Table: ionisation energy and minimum direct gap for films with (0001) faces

The ionisation energy and minimum direct gap of 17 films with (0001) faces follow, all computed in GPAW with PBE. All structures were relaxed with PBEsol before these calculations.

```
crystal	crystal structure	film	ionisation energy (eV)	minimum direct gap (eV)
CO2(0001)	P3_221	7.7 Å	8.8	5.560
SiO2(0001)	–	7 Å, O at the surface	8.3	3.843
GeO2(0001)	P3_121	5.7 Å	7.9	2.248
SnO2(0001)	P3_221	8.3 Å	7.3	1.874
Ga2O3(0001)	R-3c	6.7 Å	7.3	3.212
LiNbO3(0001)	R-3	18.9 Å	6.7	3.999
GaInO3(0001)	R-3	18.8 Å	6.2	1.810
MgSnO3(0001)	R-3	18.8 Å	6.1	3.056
Si2SeO3(0001)	–	7 Å, Se at the surface	6.1	2.533
Si15P2N18(0001)	–	7 Å, P at the surface	5.6	1.671
Si15Sb2N18(0001)	–	7 Å, Sb at the surface	5.0	1.533
Si(0001)	P6_3/mmc	15.8 Å, H-capped	4.4	1.319
Bi(0001)	R-3m	3.9 Å	4.2	0.420
Ba9GaIn2N9(0001)	–	8 Å, In at the surface	3.0	0.811
Li2MgPb(0001)	P6_3/mmc	4.3 Å	2.6	0.282
Ba9Sc2GaN9(0001)	–	8 Å, Sc at the surface	2.4	0.686
K3Sb(0001)	P6_3/mmc	21.4 Å	2.4	0.549
```

Crystals that contain oxygen (9 in the table) average 7.2 eV in ionisation energy, against 3.7 eV for the others. Across the table, minimum direct gaps and ionisation energies mostly rise together. Not every pair follows the rule. The minimum direct gap of LiNbO3(0001) is larger than that of GeO2(0001), 3.999 eV against 2.248 eV, yet its ionisation energy, 6.7 eV, is lower than that of GeO2(0001), 7.9 eV.